# Ionisation energy, minimum direct gap and electron affinity for a set of films with (110) faces

The table below lists the ionisation energy, minimum direct gap and electron affinity of 8 films with (110) faces, calculated with PBE+D3 in SIESTA 5.4.2.

| crystal | crystal structure | film | ionisation energy (eV) | minimum direct gap (eV) | electron affinity (eV) |
|---|---|---|---|---|---|
| CdO(110) | zinc blende | 9.0 Å | 5.614 | 0.638 | 4.98 |
| Zn5Se3O2(110) | – | 10 Å, O at the surface | 5.007 | 0.553 | 4.45 |
| CdS(110) | zinc blende | 10.3 Å | 5.835 | 1.749 | 4.09 |
| InSb(110) | zinc blende | 7.0 Å | 4.433 | 0.845 | 4.08 |
| Zn5Se3S2(110) | – | 10 Å, S at the surface | 5.723 | 1.945 | 3.78 |
| AlN(110) | zinc blende | 6.2 Å | 5.800 | 2.764 | 3.27 |
| ZnSe(110) | zinc blende | 4.0 Å | 5.899 | 2.654 | 3.24 |
| H4BrN(110) | P-43m | 5.6 Å | 5.639 | 4.146 | 1.49 |

- Taken as a whole, the table shows a tendency for the electron affinity to be smaller in crystals whose minimum direct gap is larger.
- Not every pair follows the pattern. For CdO(110) and Zn5Se3O2(110), the minimum direct gaps are 0.638 eV and 0.553 eV, so CdO(110) has the larger minimum direct gap, yet the electron affinities are 4.98 eV and 4.45 eV, and the electron affinity of CdO(110) is the larger one.
- Of all entries, Zn5Se3O2(110) has the smallest minimum direct gap at 0.553 eV, and H4BrN(110) the largest at 4.146 eV.